Crystals of space group Cm: band gap and effective electron mass

For 13 crystals of space group Cm, the band gap and effective electron mass listed here come from calculations with SCAN, carried out in VASP. The structures themselves were not optimized in this step but had already been relaxed with PBE.

```
crystal	band gap (eV)	electron mass (mₑ)
Al3Ga3Sb2As4	0.661	0.060
Ca2Mg4Bi3As	0.669	0.066
Y2Sc3GaN6	0.865	0.305
AlGaCd3SnO8	0.992	0.206
ScGa3In2N6	1.260	0.156
AlBi3O6	1.567	0.789
YAl3P4	1.916	0.613
Al3Ga2InN6	2.076	0.224
Ga2SiGeO7	3.041	0.325
NaHf2HO5	3.289	0.621
HfSiN2O	3.453	0.949
Lu2SiGeO7	4.792	0.432
Si4SN4O	5.151	0.775
```

The band gap spans a range from 0.661 eV for Al3Ga3Sb2As4 up to 5.151 eV for Si4SN4O. As a rule, crystals with a larger effective electron mass here also have a larger band gap, though the pattern is not without exceptions. AlBi3O6 and Lu2SiGeO7 go against the tendency: AlBi3O6 has the larger effective electron mass of the two (0.789 mₑ against 0.432 mₑ), while its band gap is smaller (1.567 eV against 4.792 eV).